For 13 crystals of space group Immm, bulk modulus, Debye temperature and maximum zone-centre phonon frequency without LO shift were calculated with UPET at the PET-MAD-S 1.6 level, and the results are collected below. As for the mean atomic mass, it is given by the formula rather than computed.

| crystal | mean atomic mass (u) | bulk modulus (GPa) | elastic Debye temperature (K) | max. phonon at Γ, no LO shift (cm⁻¹) |
|---|---|---|---|---|
| YSc4N5 | 33.9 | 181.16 | 815.4 | 643 |
| Y2Sc2InN5 | 45.3 | 170.37 | 643.6 | 616 |
| HfTi4N5 | 44.0 | 242.17 | 688.8 | 584 |
| Y2In3N5 | 59.2 | 160.82 | 501.4 | 578 |
| Ti4VN5 | 31.2 | 265.17 | 807.6 | 559 |
| Ti2NbN3 | 38.4 | 265.21 | 696.2 | 554 |
| YSc2N3 | 36.8 | 172.08 | 760.9 | 542 |
| Y2InN3 | 55.8 | 169.72 | 528.6 | 512 |
| W3MoSi8 | 72.7 | 200.39 | 607.1 | 446 |
| Al2CuAg2 | 66.7 | 95.71 | 248.1 | 281 |
| Ba2SrS3 | 76.4 | 47.00 | 283.2 | 213 |
| CuAgAu2Sn2 | 133.8 | 88.87 | 175.0 | 146 |
| GaIn2Te2Se | 105.6 | 42.87 | 201.7 | 134 |

Crystals with a higher mean atomic mass mostly have a lower Debye temperature, though not in every case. For W3MoSi8 and Y2In3N5, things go the other way: W3MoSi8 leads in mean atomic mass with 72.7 u against 59.2 u, but its Debye temperature is higher, at 607.1 K compared with 501.4 K.